The following table summarises calculated defect formation energy and gap between filled and empty levels for 7 point defects in crystals that contain zinc, obtained with PBEsol in the unnamed code.

| crystal | crystal structure | defect | defect formation energy (eV) | gap between filled and empty levels (eV) |
|---|---|---|---|---|
| Mg3Zn2O5 | I4/mmm | Zn-on-Mg antisite (site 2 of 2), cell of 50 atoms | 2.76 | 2.082 |
| Zn4SiSnO8 | I-4 | O vacancy (next to 1 Si), cell of 27 atoms | 4.99 | 1.844 |
| ZnO | P4_2/mnm | Zn interstitial, +3% biaxial strain in the (001) plane, cell of 33 atoms | 5.01 | 0.052 |
| Zn3HgS4 | P-4m2 | Hg vacancy, +1.2% biaxial strain in the (001) plane, cell of 31 atoms | 2.62 | 0.000 |
| Zn2Hg3Te4Se | R3m | Zn vacancy (next to 4 Te), cell of 29 atoms | 1.77 | 0.000 |
| ZnHg2Te3 | Cm | Hg vacancy (site 4 of 4), cell of 23 atoms | 1.42 | 0.000 |
| ZnGeSb2 | I-42d | Zn vacancy, cell of 31 atoms | 1.05 | 0.000 |

The defect formation energy ranges from 1.05 eV for the Zn vacancy in ZnGeSb2 to 5.01 eV for the Zn interstitial in ZnO. On the whole, the defect formation energy follows the gap between filled and empty levels, with crystals of larger gap between filled and empty levels mostly showing a higher defect formation energy. Comparing the Zn-on-Mg antisite in Mg3Zn2O5 with the Zn interstitial in ZnO shows a departure from the tendency: the Zn-on-Mg antisite in Mg3Zn2O5 has the larger gap between filled and empty levels (2.082 eV versus 0.052 eV) but the lower defect formation energy (2.76 eV versus 5.01 eV). The 3 crystals that contain oxygen have a mean defect formation energy of 4.25 eV, while the mean for the remaining crystals is 1.72 eV.

The defects are neutral, and their energies refer to atoms exchanged with the pure elements.